Here we compare 8 crystals of space group C2/m. For each, the table gives the mean nearest-neighbour distance, net spin moment per atom and density. These were calculated with PBEsol, using VASP.

| crystal | mean nearest-neighbour distance (Å) | net moment per atom (μB) | density (g/cm³) |
|---|---|---|---|
| Co3Ni | 2.438 | 1.355 | 9.44 |
| Mn2FeCo5 | 2.416 | 2.012 | 8.75 |
| MnCoGe2 | 2.352 | 0.185 | 8.29 |
| Al2NiS4 | 2.351 | 0.000 | 3.59 |
| VMnInB2 | 2.073 | 0.075 | 7.53 |
| Ca2HfRuO6 | 2.055 | 0.200 | 6.32 |
| Ta2CoO6 | 1.881 | 0.333 | 7.94 |
| V2CrInO8 | 1.766 | 0.250 | 4.41 |

Crystals with a higher density mostly have a larger mean nearest-neighbour distance as well. This is a tendency, not a strict rule. One exception is Ta2CoO6 against Al2NiS4. Ta2CoO6 has the higher density (7.94 g/cm³ against 3.59 g/cm³). Yet its mean nearest-neighbour distance is smaller: 1.881 Å against 2.351 Å. The mean nearest-neighbour distance is largest for Co3Ni (2.438 Å). It is smallest for V2CrInO8 (1.766 Å).